Listed are 11 crystals that contain cobalt and their bulk modulus and Poisson's ratio. The calculations used MEAM and were carried out in LAMMPS.

```
crystal   structure  bulk modulus (GPa)  Poisson's ratio
MnFeCo2        Imm2              192.05           0.3750
CrCo3          R-3m              205.29           0.3559
CoCu2          C2/m              172.55           0.3451
Al6CoNi2      P-31m              113.07           0.3417
FeCo3         Fm-3m              213.89           0.3396
FeCo3          C2/m              208.01           0.3370
MnFe2Co        C2/m              180.50           0.3313
Al4Co3Ni      Im-3m              165.93           0.3308
Fe2CoNi2       P4/m              194.94           0.3244
Fe3Co         Fm-3m              195.81           0.3206
FeCo8        I4/mmm              202.47           0.3177
```

Among these crystals, MnFeCo2 has the highest Poisson's ratio (0.3750) and FeCo8 the lowest Poisson's ratio (0.3177). The Poisson's ratio does not follow the bulk modulus in any consistent way here.